## Minimum direct gap, density and volume per atom across crystals that contain phosphorus

For 8 crystals that contain phosphorus, the minimum direct gap, density and volume per atom were calculated with r2SCAN using GPAW 26.7.0, and the results are collected below.

| crystal | minimum direct gap (eV) | density (g/cm³) | volume per atom (Å³) |
|---|---|---|---|
| Al2AsP (Pmn2_1) | 1.75 | 3.1 | 21.7 |
| GaP (zinc blende) | 2.28 | 4.1 | 20.6 |
| Al5BP6 (P3m1) | 1.11 | 2.4 | 19.2 |
| Cd4P6ICl (C2) | 1.84 | 4.7 | 23.5 |
| AlInAsP (Pmn2_1) | 1.75 | 4.3 | 24.2 |
| AlInSbP (Pmm2) | 0.66 | 4.5 | 27.2 |
| In4SbAsP2 (P-42m) | 0.20 | 5.2 | 28.5 |
| AlB2SbP2 (P3m1) | 0.81 | 3.8 | 16.8 |

As a rule, the volume per atom and the density go up together here, though not in every case. It does not hold for Al2AsP and GaP. Here the crystal with the larger volume per atom, Al2AsP (21.7 Å³ against 20.6 Å³), is also the one whose density is lower (3.1 g/cm³ against 4.1 g/cm³). Mean atomic mass divided by volume per atom gives the density. In practice the mass is in u and the volume in Å³, and the ratio is multiplied by 1.6605 to express the density in g/cm³. The largest volume per atom belongs to In4SbAsP2, and the smallest to AlB2SbP2. On average, the volume per atom comes to 26.6 Å³ for the 3 crystals that contain indium and to 20.4 Å³ for the remaining ones.